**Crystals of space group Pmm2 that contain bromine: computed lattice parameter a and minimum optical phonon frequency**

We calculate the lattice parameter a and minimum optical phonon frequency of 7 crystals of space group Pmm2 that contain bromine with MACE-MPA-0, using MACE 0.3.16, and collect the results in the table below.

```
crystal,a (Å),min. optical phonon at Γ (cm⁻¹)
SrHgPBr,4.4909,37
CdHgPBr,4.4580,47
Na2Ag2BrCl3,4.0656,19
MgVPBr,3.9920,-75
Li2Ag2BrCl3,3.8524,-140
Cu2Ag2BrCl3,3.7192,-90
Ti2BrN,2.9844,66
```

For these crystals, knowing the minimum optical phonon frequency tells us little about the lattice parameter a. Averaging over the 3 crystals that contain phosphorus, we obtain a lattice parameter a of 4.3136 Å. The remaining crystals average 3.6554 Å. Among the crystals, SrHgPBr reaches the largest lattice parameter a with 4.4909 Å, while Ti2BrN shows the smallest lattice parameter a with 2.9844 Å. A negative value in the frequency column marks an imaginary mode. Where such a mode appears, the structure does not remain stable in this form.